The table below lists the Debye temperature and mean nearest-neighbour distance of 20 crystals that contain aluminium, all calculated with PBEsol in VASP.

| crystal | elastic Debye temperature (K) | mean nearest-neighbour distance (Å) |
|---|---|---|
| AlGaCu2Te4 (I-4) | 237.41 | 2.571 |
| AlIn2As3 (P-3m1) | 238.55 | 2.727 |
| AlGa2Cd3As3Se3 (Cm) | 254.60 | 2.490 |
| AlGaTeS2 (P4_3) | 256.68 | 2.338 |
| Al3BiSbAs (P3m1) | 262.88 | 2.584 |
| Al2In3As3P2 (R3m) | 306.02 | 2.488 |
| AlGa4As5 (I-4) | 340.52 | 2.454 |
| LaAlInN3 (P3m1) | 357.03 | 2.273 |
| Sc3AlIr4 (Im-3m) | 359.95 | 2.718 |
| Al3SbP2 (P3m1) | 399.18 | 2.414 |
| AlCu (WC type) | 429.15 | 2.569 |
| LiZrAlPd (F-43m) | 447.69 | 2.728 |
| ZrAl2 (P6/mmm) | 502.14 | 2.691 |
| YAlGaInO6 (R3) | 552.64 | 1.988 |
| Ti3AlN4 (P3m1) | 561.74 | 1.933 |
| ScAlIn2N4 (Cmmm) | 621.89 | 2.184 |
| ScAlGa2O6 (R3) | 666.25 | 1.922 |
| ScAlGa2N4 (P2/m) | 751.20 | 2.090 |
| AlB2P3 (I-4m2) | 784.70 | 2.055 |
| AlBN2 (R3m) | 1070.12 | 1.642 |

Of all the crystals in the table, AlBN2 has the highest Debye temperature at 1070.12 K, while AlGaCu2Te4 has the lowest at 237.41 K. On the whole, the Debye temperature runs against the mean nearest-neighbour distance: where the mean nearest-neighbour distance is larger, the Debye temperature tends to be lower. One exception to this is LiZrAlPd, which has a larger mean nearest-neighbour distance than AlGaTeS2 (2.728 Å against 2.338 Å), yet its Debye temperature of 447.69 K is higher than the 256.68 K of AlGaTeS2. Likewise, ZrAl2 has a larger mean nearest-neighbour distance than AlGa4As5, with 2.691 Å against 2.454 Å, and still its Debye temperature of 502.14 K is higher than the 340.52 K found for AlGa4As5.